**Debye temperature and elastic constant C33 of crystals that contain tungsten: calculated values**

Listed below are 6 crystals that contain tungsten with their Debye temperature and elastic constant C33, calculated in UPET 0.3.1 at the PET-OMat-S level.

```json
[
  {"crystal": "HfW5N6", "structure": "P-6m2", "elastic Debye temperature (K)": 450.2, "C33 (GPa)": 483.3},
  {"crystal": "HfTi2W3N6", "structure": "P3m1", "elastic Debye temperature (K)": 592.3, "C33 (GPa)": 627.2},
  {"crystal": "AlRhRuW", "structure": "P4mm", "elastic Debye temperature (K)": 432.4, "C33 (GPa)": 324.2},
  {"crystal": "TiTa2Nb2WN6", "structure": "P-6", "elastic Debye temperature (K)": 567.2, "C33 (GPa)": 571.3},
  {"crystal": "Zr2HfW3N6", "structure": "P-6", "elastic Debye temperature (K)": 513.6, "C33 (GPa)": 565.4},
  {"crystal": "ZrHf2WN4", "structure": "P-3m1", "elastic Debye temperature (K)": 468.7, "C33 (GPa)": 490.7}
]
```

The sequence of crystals by elastic constant C33 matches their sequence by Debye temperature entry for entry. HfTi2W3N6 shows the highest Debye temperature in the table, 592.3 K. The lowest Debye temperature, 432.4 K, belongs to AlRhRuW.

These results do not establish that all listed crystals can be made, and some of them are known only on paper.